SIESTA calculations at the vdW-DF-C09 level were carried out for 17 crystals that contain titanium, and the resulting mean nearest-neighbour distance and formation energy are tabulated below. The mean atomic mass given in the table is derived from the formula, not from the calculations.

\begin{tabular}{lrrr}
\hline
crystal & mean nearest-neighbour distance (Å) & formation energy (eV/atom) & mean atomic mass (u) \\
\hline
HfTi2WO8 (Pm) & 1.97 & -3.0984 & 48.8 \\
BaTiAl2O6 (P4/mmm) & 1.99 & -2.9183 & 33.5 \\
LaScTi2O6 (Cm) & 2.01 & -3.3856 & 37.6 \\
Ca2TiGeN4 (I-4) & 2.03 & -1.3814 & 32.1 \\
TiSnPb2O6 (P4mm) & 2.09 & -2.0758 & 67.7 \\
ZrTiPb2O6 (P4mm) & 2.09 & -2.6832 & 64.9 \\
SrTi2SnO6 (P4/mmm) & 2.11 & -3.0772 & 39.8 \\
TiNF (half-Heusler) & 2.12 & -2.2619 & 27.0 \\
Sr2HfTiO6 (Fm-3m) & 2.14 & -3.6093 & 49.8 \\
Ba2ZrTiO6 (P4mm) & 2.14 & -3.6228 & 51.0 \\
HfTiNbN3 (Imm2) & 2.16 & -2.0125 & 60.2 \\
Ti2FeSeS3 (Cm) & 2.34 & -1.3261 & 46.7 \\
TiSn2TeSeS4 (Cm) & 2.56 & -0.7022 & 68.9 \\
HfTiGe2 (Cmmm) & 2.65 & -0.5224 & 92.9 \\
Ti4Cr2AlSn (R-3m) & 2.65 & -0.1575 & 55.1 \\
Ti5Ir3 (P4/mmm) & 2.67 & -0.7862 & 102.0 \\
TiAlAg6 (Pmm2) & 2.80 & -0.0016 & 90.3 \\
\hline
\end{tabular}

Crystals with a larger mean nearest-neighbour distance tend to have a higher formation energy as well. This tendency is not followed by Sr2HfTiO6 and Ca2TiGeN4. Although Sr2HfTiO6 has the larger mean nearest-neighbour distance (2.14 Å against 2.03 Å), its formation energy is lower (-3.6093 eV/atom against -1.3814 eV/atom).